Distance to the site's neighbours and change in volume per atom across point defects in crystals that contain germanium

Below are distance to the site's neighbours and change in volume per atom of 15 point defects in crystals that contain germanium. None of the values is measured. They were computed in SevenNet with SevenNet-l3i5.

| crystal | crystal structure | defect | mean distance to neighbours (Å) | change in volume (%) |
|---|---|---|---|---|
| Ti2Si3Ge | C222_1 | As-doped, cell of 24 atoms | 2.8793 | 0.2 |
| SiGe3 | C2/m | In-doped, +1% biaxial strain in the (11-20) plane, cell of 32 atoms | 2.6155 | 1.3 |
| NiIrGe | P4/nmm | 12.5% Co | 2.5922 | -0.1 |
| GeS2 | I-42d | 5% Te | 2.5876 | 2.5 |
| SiGe2 | P3m1 | Al-doped, +4.5% biaxial strain in the (0001) plane, cell of 24 atoms | 2.5354 | 0.5 |
| Ga4GeO8 | C2/m | S-doped, cell of 39 atoms | 2.2933 | 1.3 |
| TiGeO4 | I4_1/a | Nb-doped, cell of 24 atoms | 2.1466 | 0.6 |
| Si5Ge2SnC4 | P3m1 | 20% Ga | 2.0686 | 1.9 |
| Ge3N4 | Fd-3m | C-doped, cell of 28 atoms | 1.9692 | 0.4 |
| SiGeO4 | Cmmm | 12.5% Ga, −2.25% biaxial strain in the (001) plane | 1.9263 | 0.4 |
| Zr3GeO8 | I-42m | 8.33% V | 1.8868 | -1.0 |
| TiSiGe2N4O2 | P1 | 12.5% C | 1.8740 | 1.3 |
| Si8GeC7 | Pm | 3.12% P | 1.8692 | -0.5 |
| Si3Ge3N8 | Pm | 6.25% C | 1.8215 | 1.5 |
| Si2GeO6 | C2 | 12.5% B | 1.4801 | -3.5 |

The distance to the site's neighbours and the change in volume per atom show no clear relation in this table. Compare NiIrGe with 12.5% Co and GeS2 with 5% Te. Their distances to the site's neighbours are 2.5922 Å and 2.5876 Å, nearly equal. Their changes in volume per atom are -0.1 % and 2.5 %, clearly apart.